# Mean nearest-neighbour distance and density of crystals that contain selenium

Below you'll find 8 crystals that contain selenium with their mean nearest-neighbour distance and density. These are calculated values. The method was CHGNet 0.3.0+D3(BJ), run in the chgnet package. The mean atomic mass is simply taken from the composition.

```
crystal    structure  mean nearest-neighbour distance (Å)  density (g/cm³)  mean atomic mass (u)
W3MoSe5S3       P3m1                                 2.48            8.320                 94.88
Hf2Se3S        P-3m1                                 2.62            7.481                104.33
SnSeS           P3m1                                 2.64            5.432                 76.58
GeSeS           P3m1                                 2.47            4.962                 61.22
Zn2SeS         P-4m2                                 2.36            4.786                 60.45
SiSeS           P3m1                                 2.35            4.003                 46.37
Mg3Te2Se        P3m1                                 2.66            3.721                 67.85
Al2SeS         P-3m1                                 2.38            3.149                 41.25
```

Crystals with a larger mean nearest-neighbour distance mostly have a higher mean atomic mass as well. It is a tendency, not a strict rule. Against this, Mg3Te2Se has a larger mean nearest-neighbour distance than W3MoSe5S3 (2.66 Å against 2.48 Å). Its mean atomic mass, 67.85 u, is lower than that of W3MoSe5S3, 94.88 u. For mean nearest-neighbour distance, Mg3Te2Se is at the top with 2.66 Å. SiSeS is at the bottom with 2.35 Å. Moving one element down its group, we get SiSeS 2.35 Å, GeSeS 2.47 Å, SnSeS 2.64 Å. The mean nearest-neighbour distance is higher at each step.